Calculated ionisation energy, electron affinity and band gap of films that contain zinc

For 6 films that contain zinc, ionisation energy, electron affinity and band gap were calculated with RPBE using VASP. The results are given below. The crystal structures were relaxed with PBEsol beforehand.

```json
[
  {"crystal": "Mg3ZnO4(010)", "crystal structure": "C2/m", "film": "6.0 Å", "ionisation energy (eV)": 4.6, "electron affinity (eV)": 3.03, "band gap (eV)": 1.6},
  {"crystal": "Zn2HgSe3(100)", "crystal structure": "Imm2", "film": "8.2 Å", "ionisation energy (eV)": 5.5, "electron affinity (eV)": 4.05, "band gap (eV)": 1.4},
  {"crystal": "Zn2SeS(11-20)", "crystal structure": "R3m", "film": "3.9 Å", "ionisation energy (eV)": 5.8, "electron affinity (eV)": 3.06, "band gap (eV)": 2.7},
  {"crystal": "ZnCdF4(100)", "crystal structure": "Cmmm", "film": "13.9 Å", "ionisation energy (eV)": 8.2, "electron affinity (eV)": 5.46, "band gap (eV)": 2.8},
  {"crystal": "ZnHgSeS(11-20)", "crystal structure": "P3m1", "film": "10.1 Å", "ionisation energy (eV)": 5.4, "electron affinity (eV)": 4.22, "band gap (eV)": 1.2},
  {"crystal": "ZnSiAs2(110)", "crystal structure": "I-42d", "film": "7.9 Å", "ionisation energy (eV)": 5.0, "electron affinity (eV)": 4.40, "band gap (eV)": 0.6}
]
```

The band gap ranges from 0.6 eV for ZnSiAs2(110) to 2.8 eV for ZnCdF4(100). Crystals with a larger band gap tend to have a higher ionisation energy as well. Mg3ZnO4(010) and ZnHgSeS(11-20) do not follow this tendency. Mg3ZnO4(010) has the larger band gap (1.6 eV against 1.2 eV), but its ionisation energy is lower (4.6 eV against 5.4 eV).